For 7 films with (11-20) faces, the electron affinity, ionisation energy and minimum direct gap were calculated with RPBE+D3 in VASP 6.6.1, and the table gathers the results. These calculations start from structures that had already been relaxed with PBE.

| crystal | crystal structure | film | electron affinity (eV) | ionisation energy (eV) | minimum direct gap (eV) |
|---|---|---|---|---|---|
| AlInAsP(11-20) | R3m | 4.1 Å | 3.479 | 5.5 | 2.0 |
| CdHgS2(11-20) | – | 8 Å, S at the surface | 4.503 | 5.7 | 1.2 |
| K4BeAsP(11-20) | R3m | 14.2 Å | 2.174 | 2.6 | 0.5 |
| CdHgTeS(11-20) | – | 8 Å, Te at the surface | 3.984 | 4.8 | 0.8 |
| CdTe(11-20) | wurtzite | 11.7 Å | 3.804 | 5.3 | 1.5 |
| Al3AsP2(11-20) | P3m1 | 7.9 Å | 4.189 | 5.5 | 1.5 |
| CdHgSeS(11-20) | – | 8 Å, Se at the surface | 4.352 | 5.5 | 1.1 |

In most rows, electron affinity and ionisation energy move together: a larger electron affinity usually comes with a higher ionisation energy. CdHgTeS(11-20) and AlInAsP(11-20) do not fit the pattern. The electron affinity of CdHgTeS(11-20), 3.984 eV, is larger than that of AlInAsP(11-20), 3.479 eV, but its ionisation energy is lower: 4.8 eV versus 5.5 eV.